Densities of states near the Fermi level for crystals that contain magnesium

Calculated densities of states near the Fermi level of 12 crystals that contain magnesium are given below. Method: LDA (VWN). Program: FLEUR MaX-R8.1. Structures: relaxed with r2SCAN prior to these calculations. Mean atomic mass is fixed by the formula and is not a calculated quantity.

| crystal | DOS within 0.2 eV of the Fermi level (states/eV per atom) | mean atomic mass (u) |
|---|---|---|
| MgZnAu6 (P4/mmm) | 0.33 | 158.9 |
| MgSnPb (Fmmm) | 0.48 | 116.7 |
| MgGa3Pt (I4mm) | 0.34 | 85.7 |
| LaMg (CsCl type) | 1.08 | 81.6 |
| SrMg2InSn (I4mm) | 0.27 | 74.0 |
| MgCuSn (half-Heusler) | 0.35 | 68.9 |
| SrMg2InGe (I4mm) | 0.28 | 64.7 |
| SrMg2ZnIn (I4mm) | 0.63 | 63.3 |
| SrMg2AlIn (I4mm) | 0.56 | 55.6 |
| Mg3Sb (Cu3Au type) | 0.39 | 48.7 |
| Mg2Ge (P4/nmm) | 0.28 | 40.4 |
| Mg3P (Cu3Au type) | 0.38 | 26.0 |

Density of states near the Fermi level ranges from 0.27 states/eV per atom for SrMg2InSn to 1.08 states/eV per atom for LaMg. In this table, density of states near the Fermi level does not follow mean atomic mass in any clear way. Synthesizability is not addressed here. Some of the crystals are known only on paper.